### Crystals of space group P6_3/mmc that contain carbon: density and volume per atom

For 9 crystals of space group P6_3/mmc that contain carbon, the density and volume per atom below were calculated with PBE in VASP 6.6.1. Mean atomic masses are taken from the formula and were not calculated.

| crystal | mean atomic mass (u) | density (g/cm³) | volume per atom (Å³) |
|---|---|---|---|
| Nb3C | 72.68 | 8.19 | 14.7 |
| AlC | 19.50 | 2.64 | 12.2 |
| Ru3C | 78.81 | 10.07 | 13.0 |
| Ti2AlC | 33.68 | 4.00 | 14.0 |
| Si2B2C | 17.96 | 3.40 | 8.8 |
| CaC | 26.04 | 2.90 | 14.9 |
| Er3RuC | 122.97 | 10.14 | 20.1 |
| Si2C3 | 18.44 | 2.33 | 13.1 |
| SiC2 | 17.37 | 3.43 | 8.4 |

The largest volume per atom belongs to Er3RuC, the smallest to SiC2. As a rule, a larger volume per atom goes with a higher mean atomic mass in this table. CaC runs against this: its volume per atom is larger than that of Ru3C (14.9 Å³ against 13.0 Å³), but its mean atomic mass is lower (26.04 u against 78.81 u). Nb3C and CaC have nearly the same volume per atom (14.7 Å³ and 14.9 Å³) but clearly different mean atomic mass: 72.68 u against 26.04 u.

The densities are probably slightly low, since PBE usually gives slightly larger volumes than measured.